The table below lists the longitudinal speed of sound, lattice parameter a, Young's modulus and minimum optical phonon frequency of 10 crystals of space group Pm-3n, calculated with MACE-MPA-0 in MACE 0.3.16.

<table>
<tr><th>crystal</th><th>longitudinal speed of sound (km/s)</th><th>a (Å)</th><th>Young's modulus (GPa)</th><th>min. optical phonon at Γ (cm⁻¹)</th></tr>
<tr><td>Mn3Si</td><td>6.4</td><td>4.464</td><td>257.1</td><td>102.20</td></tr>
<tr><td>Fe3As</td><td>5.7</td><td>4.598</td><td>153.8</td><td>75.30</td></tr>
<tr><td>NiMo3</td><td>6.4</td><td>4.896</td><td>255.0</td><td>89.06</td></tr>
<tr><td>MnW3</td><td>3.7</td><td>4.914</td><td>195.7</td><td>32.40</td></tr>
<tr><td>TcW3</td><td>5.4</td><td>4.975</td><td>301.5</td><td>79.12</td></tr>
<tr><td>AgMo3</td><td>5.9</td><td>5.037</td><td>177.9</td><td>73.14</td></tr>
<tr><td>Ta3Ir</td><td>5.0</td><td>5.142</td><td>264.8</td><td>77.96</td></tr>
<tr><td>Ta3Pd</td><td>4.4</td><td>5.147</td><td>195.3</td><td>79.25</td></tr>
<tr><td>Ta3Pt</td><td>5.0</td><td>5.151</td><td>282.9</td><td>76.22</td></tr>
<tr><td>Hf3Pt</td><td>3.3</td><td>5.400</td><td>66.0</td><td>16.13</td></tr>
</table>

Crystals with a higher longitudinal speed of sound mostly have a smaller lattice parameter a. For Ta3Ir and MnW3, the tendency is reversed. Although Ta3Ir has the higher longitudinal speed of sound (5.0 km/s against 3.7 km/s), its lattice parameter a of 5.142 Å is larger than that of MnW3, 4.914 Å. Of all entries, Hf3Pt has the largest lattice parameter a (5.400 Å) and Mn3Si the smallest (4.464 Å).